**Density, formation energy and volume per atom in a set of crystals of space group Cmm2**

The density, formation energy and volume per atom shown here for 11 crystals of space group Cmm2 were obtained by calculation, with PET-OMAD-S as the method and UPET 0.3.1 as the program.

```json
[
  {"crystal": "Si5Sn2Pb", "density (g/cm³)": 4.78, "formation energy (eV/atom)": 0.213, "volume per atom (Å³)": 25.40},
  {"crystal": "Sc3Al3Ga2As8", "density (g/cm³)": 4.02, "formation energy (eV/atom)": -0.510, "volume per atom (Å³)": 24.62},
  {"crystal": "Nb2Cd3Sb2P2", "density (g/cm³)": 6.28, "formation energy (eV/atom)": 0.051, "volume per atom (Å³)": 24.34},
  {"crystal": "Si5GeSn2", "density (g/cm³)": 3.97, "formation energy (eV/atom)": 0.100, "volume per atom (Å³)": 23.53},
  {"crystal": "Sc3Al3Ga2P8", "density (g/cm³)": 2.82, "formation energy (eV/atom)": -0.616, "volume per atom (Å³)": 22.20},
  {"crystal": "Hf2WMoSi8", "density (g/cm³)": 8.18, "formation energy (eV/atom)": -0.460, "volume per atom (Å³)": 14.57},
  {"crystal": "TaNbW2Si8", "density (g/cm³)": 8.64, "formation energy (eV/atom)": -0.481, "volume per atom (Å³)": 13.88},
  {"crystal": "Ta2WMoSi8", "density (g/cm³)": 8.65, "formation energy (eV/atom)": -0.501, "volume per atom (Å³)": 13.85},
  {"crystal": "Sc3Al3Ga2N8", "density (g/cm³)": 4.03, "formation energy (eV/atom)": -1.300, "volume per atom (Å³)": 12.03},
  {"crystal": "Ta2Nb2C3N", "density (g/cm³)": 11.14, "formation energy (eV/atom)": -0.558, "volume per atom (Å³)": 11.14},
  {"crystal": "Ta2Nb2CN3", "density (g/cm³)": 11.57, "formation energy (eV/atom)": -1.132, "volume per atom (Å³)": 10.79}
]
```

There is a tendency here: where the volume per atom is larger, the formation energy is mostly higher as well. The tendency does not always hold. For Sc3Al3Ga2As8 the volume per atom is 24.62 Å³, for Hf2WMoSi8 it is 14.57 Å³. The formation energy of Sc3Al3Ga2As8 is −0.510 eV/atom, which is lower than the −0.460 eV/atom of Hf2WMoSi8. We see the same kind of departure with Sc3Al3Ga2P8 and Ta2WMoSi8. Here the volume per atom is larger for Sc3Al3Ga2P8 (22.20 Å³) than for Ta2WMoSi8 (13.85 Å³), and still the formation energy of Sc3Al3Ga2P8 is lower, at −0.616 eV/atom as opposed to −0.501 eV/atom for Ta2WMoSi8. Averaged over the 3 crystals that contain nitrogen, the volume per atom comes to 11.32 Å³. For the remaining crystals the mean is 20.30 Å³. The series Sc3Al3Ga2N8 12.03 Å³, Sc3Al3Ga2P8 22.20 Å³, Sc3Al3Ga2As8 24.62 Å³ replaces one element by the next one down its group, and the volume per atom grows at every step.